For 16 crystals of space group Im-3, the table gives the lattice parameter a and net spin moment per atom as obtained from PBE+U calculations carried out with VASP 6.6.1.

| crystal | a (Å) | net moment per atom (μB) |
|---|---|---|
| SrNi3Sn4O12 | 7.823 | 0.30 |
| YMn7O12 | 7.532 | 1.40 |
| LaMn4Co3O12 | 7.497 | 1.10 |
| GdFe4P12 | 7.793 | 0.39 |
| LaCo7O12 | 7.219 | 0.10 |
| MgCr7O12 | 7.443 | 1.00 |
| EuRu4Sb12 | 9.401 | 0.40 |
| BaMn4Fe3O12 | 7.581 | 0.00 |
| Mn3AgRu4O12 | 7.573 | 0.30 |
| KMn4Fe3O12 | 7.476 | 0.05 |
| LaFe7O12 | 7.578 | 0.25 |
| SrCo3Ir4O12 | 7.605 | 0.26 |
| SrCo3Sn4O12 | 7.841 | 0.15 |
| LiCr7O12 | 7.423 | 0.95 |
| CaNi3Sn4O12 | 7.791 | 0.30 |
| Mn3Co4AgO12 | 7.340 | 0.90 |

No clear trend links the net spin moment per atom to the lattice parameter a among the entries listed. Taking the 4 crystals that contain iron as one group and the rest as another, the mean net spin moment per atom comes to 0.17 μB and 0.60 μB. The net spin moment per atom ranges from 0.00 μB for BaMn4Fe3O12 to 1.40 μB for YMn7O12.